Here we collect the ionisation energy, electron affinity and minimum direct gap of 17 films that contain cadmium. Every value was calculated with PBE, using GPAW. All calculations start from crystal structures relaxed with r2SCAN.

```
crystal          crystal structure    film  ionisation energy (eV)  electron affinity (eV)  minimum direct gap (eV)
Cd2Sn3O8(100)                 C2/m  10.6 Å                    6.26                    4.63                    1.630
MgCdSeS(11-20)                P3m1   6.3 Å                    6.19                    3.76                    2.433
CdS(110)               zinc blende  12.4 Å                    5.98                    4.48                    1.500
CdHgS2(100)                 Pmn2_1   6.3 Å                    5.93                    4.24                    1.739
ZnCdSe2(11-20)                P3m1   6.2 Å                    5.83                    3.86                    1.975
CsCdBr3(10-10)            P6_3/mmc  19.8 Å                    5.74                    2.71                    3.029
MgCd2Te2Se(010)                 Cm   4.5 Å                    5.72                    3.43                    2.283
CdO(110)               zinc blende   7.2 Å                    5.66                    5.03                    0.632
ZnCdTe2(11-20)                P3m1   4.4 Å                    5.54                    2.86                    2.676
CdHgTeS(11-20)                P3m1   8.7 Å                    5.52                    4.35                    1.178
Tl2CdGeTe4(100)              I-42m  12.5 Å                    5.27                    4.45                    0.828
Cd2PI(11-20)                  P3m1   8.7 Å                    5.23                    3.89                    1.341
ZnCd2Te3(100)                 Imm2   6.7 Å                    5.22                    3.58                    1.649
HgCdTe2(11-20)                P3m1  11.5 Å                    5.16                    4.18                    0.978
CdSb(010)                     Pbca   8.3 Å                    4.46                    3.78                    0.911
CdSiBi2(110)                 I-42d   4.6 Å                    4.37                    3.94                    0.446
KCdSb(100)                  P4/nmm  19.2 Å                    3.21                    2.91                    0.297
```

On the whole, crystals with a higher ionisation energy also have a larger minimum direct gap, though not every pair follows this. Not every crystal fits, though. Cd2Sn3O8(100) has a higher ionisation energy than ZnCdTe2(11-20) (6.26 eV against 5.54 eV), yet a smaller minimum direct gap (1.630 eV against 2.676 eV).

Of all the crystals in the table, CsCdBr3(10-10) has the largest minimum direct gap at 3.029 eV, while KCdSb(100) has the smallest minimum direct gap at 0.297 eV. If we split the table, the 3 crystals that contain selenium come to a mean minimum direct gap of 2.230 eV, against 1.345 eV for all others. CsCdBr3(10-10) and CdO(110) have nearly the same ionisation energy (5.74 eV and 5.66 eV), but their minimum direct gap differs clearly (3.029 eV against 0.632 eV).